### Computed mean nearest-neighbour distance and band gap of films that contain niobium

I ran r2SCAN+D3(BJ)-ATM calculations in the unnamed code for 9 films that contain niobium, and the table gives their mean nearest-neighbour distance and band gap.

```
crystal,crystal structure,film,mean nearest-neighbour distance (Å),band gap (eV)
Ta5Nb(100),P2/m,5.7 Å,2.68,0.000
Nb2AsP(010),Imm2,5.1 Å,2.51,0.000
NbS(10-10),NiAs type,14.1 Å,2.46,0.000
Nb2Se3(010),P2_1/m,5.2 Å,2.52,0.356
NbVO5(010),Cm,9.2 Å,1.73,2.073
Sc2TaNbO8(010),Cmmm,3.5 Å,2.00,2.617
NbGaO4(001),P2/c,7.4 Å,1.89,3.087
Na2Nb2SO5(10-11),–,"9 Å, S at the surface",2.01,3.173
YNbO4(010),C2/c,16.4 Å,1.94,3.836
```

The mean nearest-neighbour distance is largest for Ta5Nb(100) (2.68 Å) and smallest for NbVO5(010) (1.73 Å). The mean nearest-neighbour distance and the band gap tend to move in opposite directions in this set. The tendency does not hold for Na2Nb2SO5(10-11) and NbVO5(010). With 2.01 Å against 1.73 Å, Na2Nb2SO5(10-11) has the larger mean nearest-neighbour distance, but its band gap, 3.173 eV, is larger than that of NbVO5(010), 2.073 eV. I found a further exception in Nb2Se3(010) and NbS(10-10). The mean nearest-neighbour distance of Nb2Se3(010) is larger (2.52 Å versus 2.46 Å for NbS(10-10)), but its band gap is larger than that of NbS(10-10) (0.356 eV versus 0.000 eV).